# Crystals of space group P3m1: Young's modulus and volume per atom

For 11 crystals of space group P3m1, Young's modulus and volume per atom were computed with PBE, using CP2K, and are collected below.

| crystal | Young's modulus (GPa) | volume per atom (Å³) |
|---|---|---|
| Al2InBi3 | 47.40 | 35.56 |
| Al2InSb3 | 64.99 | 32.34 |
| Al2InAs3 | 86.48 | 25.64 |
| ZnHgS2 | 57.56 | 23.51 |
| CuAuSnBi | 61.10 | 23.26 |
| Al2InP3 | 103.97 | 22.63 |
| SiGe | 135.47 | 22.02 |
| AlGaPN | 154.94 | 15.45 |
| ZnCdO2 | 69.89 | 14.71 |
| WPN | 366.39 | 12.44 |
| WSiC2 | 296.27 | 11.70 |

Sorting by volume per atom roughly reverses the order by Young's modulus, with a larger volume per atom usually meaning a lower Young's modulus. Not every pair follows the tendency. The volume per atom of Al2InSb3 is larger than that of ZnHgS2 (32.34 Å³ versus 23.51 Å³), while its Young's modulus of 64.99 GPa is higher than the 57.56 GPa of ZnHgS2. One more exception: Al2InAs3 has a larger volume per atom than CuAuSnBi (25.64 Å³ against 23.26 Å³), and yet its Young's modulus of 86.48 GPa is higher than CuAuSnBi's 61.10 GPa. Those that contain phosphorus, 3 in number, average a Young's modulus of 208.43 GPa. For the other crystals the mean is 102.39 GPa.